Log entry: mean nearest-neighbour distance and Drude plasma energy of crystals that contain gallium

This entry collects mean nearest-neighbour distance and Drude plasma energy of 8 crystals that contain gallium. We calculated everything with PBE, using GPAW.

| crystal | mean nearest-neighbour distance (Å) | Drude plasma energy (eV) |
|---|---|---|
| GaCo (CsCl type) | 2.5037 | 4.0 |
| SrGa4 (I4/mmm) | 2.7776 | 4.6 |
| Zn2GaPt (F-43m) | 2.6947 | 6.8 |
| NaGa4 (I4/mmm) | 2.7323 | 5.4 |
| TaGa2 (P6/mmm) | 2.6701 | 4.9 |
| Li2GaRh (F-43m) | 2.6045 | 6.3 |
| Li2GaAu (F-43m) | 2.7082 | 7.5 |
| LaGa2 (P6/mmm) | 2.7916 | 3.8 |

Li2GaAu comes out with the highest Drude plasma energy, 7.5 eV. The lowest Drude plasma energy belongs to LaGa2, at 3.8 eV. Knowing the Drude plasma energy here doesn't tell you much about the mean nearest-neighbour distance.